Computed maximum atomic spin moment and density of states near the Fermi level for crystals that contain oxygen

We calculated the maximum atomic spin moment and density of states near the Fermi level of 9 crystals that contain oxygen. The calculations used revPBE and were run in FLEUR. Before these calculations, the structures had been relaxed with PBEsol.

```
crystal            max. spin moment of an atom (μB)  DOS within 0.2 eV of the Fermi level (states/eV per atom)
La2MnAlO6 (C2/m)                              3.354                                                        0.1
CrCdO2 (P2_1/m)                               2.858                                                        0.3
HfVCu2O4 (P4/mmm)                             2.074                                                        0.3
Sr2RuSnO6 (I4/m)                              1.248                                                        0.5
LiNiO2 (R-3m)                                 0.793                                                        0.6
TiAl3O6 (R3)                                  0.775                                                        0.4
Sr2NbRuO6 (I4/m)                              0.676                                                        0.3
TiNbO4 (R-3m)                                 0.453                                                        0.6
CdCuSn2O6 (R3)                                0.000                                                        0.6
```

Of all crystals in the table, La2MnAlO6 has the largest maximum atomic spin moment and CdCuSn2O6 the smallest. In general, a higher density of states near the Fermi level goes with a smaller maximum atomic spin moment. Sr2RuSnO6 and Sr2NbRuO6 go against this. Sr2RuSnO6 has a higher density of states near the Fermi level (0.5 states/eV per atom against 0.3 states/eV per atom), yet its maximum atomic spin moment is larger (1.248 μB against 0.676 μB).

Whether every crystal in this list can be made is not shown by these calculations. Some are known only on paper.